Each of the 9 single layers in this table has its ionisation energy, minimum direct gap and electron affinity from a vdW-DF-C09 calculation run in SIESTA. The structures themselves come from an earlier relaxation with PBE+D3(BJ).

<table>
<tr><th>crystal</th><th>ionisation energy (eV)</th><th>minimum direct gap (eV)</th><th>electron affinity (eV)</th></tr>
<tr><td>WMoSe4</td><td>5.425</td><td>1.601</td><td>3.824</td></tr>
<tr><td>Bi2Te3</td><td>5.429</td><td>1.340</td><td>4.304</td></tr>
<tr><td>CdGeI4</td><td>5.923</td><td>2.443</td><td>3.949</td></tr>
<tr><td>Mo2SeS3</td><td>5.940</td><td>1.719</td><td>4.221</td></tr>
<tr><td>MgZnI4</td><td>6.245</td><td>2.468</td><td>4.072</td></tr>
<tr><td>Zr2Hf3S10</td><td>6.320</td><td>1.060</td><td>5.283</td></tr>
<tr><td>Al2Cu2Bi2S3Cl8</td><td>6.382</td><td>1.440</td><td>4.942</td></tr>
<tr><td>HfNCl</td><td>6.763</td><td>2.457</td><td>4.517</td></tr>
<tr><td>NiPtO4</td><td>7.494</td><td>0.599</td><td>6.898</td></tr>
</table>

At the top stands MgZnI4, whose minimum direct gap of 2.468 eV is the largest in the table. At the other end lies NiPtO4, at 0.599 eV. As a rule, though not without exceptions, the electron affinity is smaller where the minimum direct gap is larger. One pair that goes against it is HfNCl and WMoSe4. Although HfNCl has the larger minimum direct gap, 2.457 eV compared with 1.601 eV, its electron affinity of 4.517 eV is larger than the 3.824 eV of WMoSe4.